Computed minimum optical phonon frequency, formation energy, maximum zone-centre phonon frequency without LO shift and lattice parameter a for a set of crystals with the half-Heusler structure

Using SevenNet with SevenNet-0, I calculated the minimum optical phonon frequency, formation energy, maximum zone-centre phonon frequency without LO shift and lattice parameter a of 10 crystals with the half-Heusler structure, and these are the values.

| crystal | min. optical phonon at Γ (cm⁻¹) | formation energy (eV/atom) | max. phonon at Γ, no LO shift (cm⁻¹) | a (Å) |
|---|---|---|---|---|
| ScPtSb | 138.04 | -1.19 | 164 | 6.382 |
| YPtBi | 102.21 | -1.04 | 134 | 6.751 |
| AlInHg | 97.06 | 0.14 | 115 | 6.749 |
| CeSO | 84.96 | -2.24 | 294 | 6.052 |
| HfCuSb | 82.60 | 0.13 | 168 | 6.506 |
| KInPt | 78.84 | -0.15 | 157 | 6.945 |
| AgHgO | -94.45 | 0.09 | 96 | 5.883 |
| CeSeO | -138.53 | -1.91 | 211 | 6.276 |
| CeTeO | -200.63 | -1.31 | 194 | 6.706 |
| NaInO | -207.07 | -0.63 | 167 | 6.117 |

- The highest formation energy I found is that of AlInHg (0.14 eV/atom). The lowest formation energy is that of CeSO (-2.24 eV/atom).
- Broadly, the maximum zone-centre phonon frequency without LO shift falls as the formation energy rises across the table, though not in every case.
- One exception is HfCuSb: its formation energy is higher than that of YPtBi (0.13 eV/atom against -1.04 eV/atom), yet its maximum zone-centre phonon frequency without LO shift is higher (168 cm⁻¹ against 134 cm⁻¹).
- The series CeSO -2.24 eV/atom, CeSeO -1.91 eV/atom, CeTeO -1.31 eV/atom changes a single element down its group, and the formation energy rises step by step.

Where the table gives a negative phonon frequency, the frequency is in fact imaginary, which tells me the structure is not stable in this form.